### Crystals of space group Pm-3m: calculated volume per atom and density

We calculated the volume per atom and density of 11 crystals of space group Pm-3m with PET-MAD-S 1.6, using UPET 0.3.1, and collect the results in the table below. The mean atomic mass is determined by the composition and is therefore not an outcome of the calculations.

| crystal | volume per atom (Å³) | mean atomic mass (u) | density (g/cm³) |
|---|---|---|---|
| TaNb3C4 | 11.3 | 63 | 9.3 |
| Ca3PbO | 22.7 | 69 | 5.0 |
| SrCd3F8 | 13.7 | 48 | 5.8 |
| Ca3GeO | 20.8 | 42 | 3.3 |
| SiB6 | 9.9 | 13 | 2.2 |
| Sn4TeSe3 | 28.8 | 105 | 6.1 |
| Hf3WC4 | 11.7 | 96 | 13.6 |
| Ge3SnTe4 | 28.1 | 106 | 6.2 |
| La4Bi3Sb | 36.4 | 163 | 7.4 |
| Ti3WC4 | 10.2 | 47 | 7.6 |
| Al3InN4 | 9.5 | 31 | 5.5 |

With a volume per atom of 36.4 Å³, La4Bi3Sb stands at the upper end of the range, while Al3InN4, at 9.5 Å³, marks the lower end. In general, the volume per atom increases with the mean atomic mass, so that a higher mean atomic mass mostly goes along with a larger volume per atom. This trend is not without exceptions. TaNb3C4 has a higher mean atomic mass than Ca3GeO (63 u against 42 u), yet its volume per atom is smaller (11.3 Å³ against 20.8 Å³). The 3 crystals that contain carbon have a mean volume per atom of 11.1 Å³, compared with 21.2 Å³ for the remaining crystals.